We calculated the density and Fermi velocity of 14 crystals that contain gold. The method was PBE+D3(BJ), and the program was VASP 6.6.1.

| crystal | structure | density (g/cm³) | mean Fermi velocity (×10⁵ m/s) |
|---|---|---|---|
| AlAuPI | R3m | 7.51 | 4.9 |
| GaAuSeS | P3m1 | 6.65 | 3.1 |
| AlAu2 | I4/mmm | 14.42 | 11.7 |
| LiAlAgAu | F-43m | 9.10 | 12.2 |
| AlAuSeO | R3m | 7.96 | 8.6 |
| LuAu | CsCl type | 14.51 | 7.1 |
| InAuAsBr | P3m1 | 6.41 | 3.4 |
| Li2AuSn | F-43m | 8.31 | 10.8 |
| BaAu2 | P6/mmm | 10.76 | 7.1 |
| AuSbPF | P3m1 | 7.33 | 5.0 |
| Ga3Au | Fm-3m | 9.53 | 11.1 |
| LiAlAuPb | F-43m | 9.13 | 9.1 |
| GaAuSe2 | P3m1 | 7.60 | 2.6 |
| AuBiS2 | P3m1 | 7.43 | 4.9 |

The Fermi velocity generally increases with the density. This holds for most, though not necessarily all, of the crystals. An example against the trend is LuAu. Its density of 14.51 g/cm³ exceeds the 9.10 g/cm³ of LiAlAgAu. Its Fermi velocity of 7.1 ×10⁵ m/s is nonetheless lower than that of LiAlAgAu, which is 12.2 ×10⁵ m/s. AlAu2 and LuAu are almost equal in density. They are far apart in Fermi velocity: 11.7 ×10⁵ m/s against 7.1 ×10⁵ m/s. Their values of density are 14.42 g/cm³ and 14.51 g/cm³.